Values of Debye temperature, minimum optical phonon frequency and formation energy for crystals of four elements

This table covers 9 crystals of four elements. For each crystal it gives Debye temperature, minimum optical phonon frequency and formation energy, as calculated with PBEsol in VASP.

```
crystal	elastic Debye temperature (K)	min. optical phonon at Γ (cm⁻¹)	formation energy (eV/atom)
Mg2Hg2SeS3 (P3m1)	198.6	23.3	-0.77
ZnCdNF (P3m1)	244.9	52.1	-0.59
Al8Sb4As3P (C2)	333.0	55.8	-0.27
Al2Cu2TeS3 (C2)	339.6	67.8	-0.66
Y3Sc2InN6 (P-3m1)	626.5	76.2	-1.58
AlCuSeS (Pmm2)	335.2	80.1	-0.70
NaAsTeSe (R3m)	238.6	92.0	-0.44
K2TaPO6 (Fm-3m)	759.0	200.6	-2.28
MgSnB2O6 (R-3)	673.7	206.8	-2.40
```

The Debye temperature ranges from 198.6 K for Mg2Hg2SeS3 to 759.0 K for K2TaPO6. Crystals with a higher Debye temperature mostly have a higher minimum optical phonon frequency as well. The rule has exceptions. Compare Al2Cu2TeS3 with NaAsTeSe. The Debye temperature of Al2Cu2TeS3 is higher: 339.6 K against 238.6 K. The minimum optical phonon frequency of Al2Cu2TeS3 is lower: 67.8 cm⁻¹ against 92.0 cm⁻¹.